The band gaps in this table belong to 9 crystals that contain gallium and result from calculations with r2SCAN+D3(BJ) in GPAW 26.7.0. A separate PBEsol relaxation fixed the crystal structures before this step. The mean atomic mass is not a result of the calculations. It follows directly from the formula.

```
crystal	structure	band gap (eV)	mean atomic mass (u)
Ga3SbAsP	Cm	0.88	72.8
Ga2In2AsP3	Pm	0.69	67.1
GaInP2	P-4m2	1.44	61.6
GaInAsP	Pm	0.90	72.6
AlGaIn2As4	P3m1	0.37	78.3
AlGa3Sb2As2	Pmm2	0.48	78.7
AlGaIn2Se6	P-6m2	0.00	80.0
GaInS3	R32	0.97	56.1
AlGa2In2As5	C2	0.80	77.1
```

The band gap is largest for GaInP2, at 1.44 eV, and smallest for AlGaIn2Se6, at 0.00 eV. Sort the table by mean atomic mass, and the band gap mostly decreases along it. Compare Ga3SbAsP and Ga2In2AsP3: the mean atomic mass is 72.8 u for Ga3SbAsP and 67.1 u for Ga2In2AsP3, while the band gap is 0.88 eV and 0.69 eV. So Ga3SbAsP has the higher mean atomic mass but a larger band gap. Split the table into the 4 crystals that contain aluminium and the rest. The mean band gap is 0.41 eV in the first group and 0.98 eV in the second.